**Mean nearest-neighbour distance and Fermi velocity of crystals with the rock-salt structure**

The table lists 11 crystals with the rock-salt structure with their mean nearest-neighbour distance and Fermi velocity. All values were calculated with r2SCAN in GPAW.

| crystal | mean nearest-neighbour distance (Å) | mean Fermi velocity (×10⁵ m/s) |
|---|---|---|
| BP | 2.164 | 11.7 |
| InSb | 3.035 | 9.9 |
| InTe | 3.110 | 9.7 |
| NiSb | 2.610 | 9.1 |
| InSe | 2.926 | 8.5 |
| ZrS | 2.610 | 8.1 |
| HgSe | 2.875 | 6.0 |
| WP | 2.473 | 5.8 |
| CeN | 2.519 | 2.1 |
| FeSe | 2.628 | 1.8 |
| RbO | 2.837 | 1.3 |

InTe has the largest mean nearest-neighbour distance in the table, 3.110 Å. BP has the smallest, 2.164 Å. The Fermi velocity does not follow the mean nearest-neighbour distance in any clear way here. ZrS and FeSe are close in mean nearest-neighbour distance, with 2.610 Å and 2.628 Å. In Fermi velocity they are far apart, at 8.1 ×10⁵ m/s and 1.8 ×10⁵ m/s.